This step of the workflow collects the mean nearest-neighbour distance, minimum direct gap and effective electron mass of 12 crystals that contain gallium, each calculated with PBEsol using VASP 6.6.1.

| crystal | structure | mean nearest-neighbour distance (Å) | minimum direct gap (eV) | electron mass (mₑ) |
|---|---|---|---|---|
| BaGa2Si2O8 | P-3 | 1.7365 | 4.3 | 0.5 |
| ScGaO3 | I4/mcm | 1.9645 | 2.5 | 1.5 |
| ScGaO3 | P3m1 | 2.0084 | 2.7 | 0.4 |
| MgGa4CdO8 | F-43m | 2.0094 | 2.3 | 0.2 |
| Y3Sc2Ga3N8 | Cm | 2.0438 | 1.4 | 0.6 |
| Sc3AlGa2N6 | C2/m | 2.0608 | 1.2 | 0.4 |
| YAlGa2N4 | C2/m | 2.0671 | 1.9 | 0.3 |
| Sr3NbGaO7 | I4mm | 2.0857 | 1.0 | 0.4 |
| ScGaCu2S4 | I-42m | 2.3039 | 1.2 | 0.8 |
| Ga2Cu2TeS3 | C2 | 2.3167 | 0.6 | 0.1 |
| AlGa3Ag4S8 | C2 | 2.3328 | 1.1 | 0.2 |
| NaGaHg2Se3S | Cm | 2.4513 | 0.4 | 0.1 |

At 2.4513 Å, the mean nearest-neighbour distance of NaGaHg2Se3S is the largest in this set, while BaGa2Si2O8 has the smallest mean nearest-neighbour distance, 1.7365 Å. In this table, a larger mean nearest-neighbour distance mostly goes along with a smaller minimum direct gap. This does not hold for ScGaO3 (P3m1) and ScGaO3 (I4/mcm). Although ScGaO3 (P3m1) has the larger mean nearest-neighbour distance of the two (2.0084 Å against 1.9645 Å), its minimum direct gap is larger, at 2.7 eV against 2.5 eV.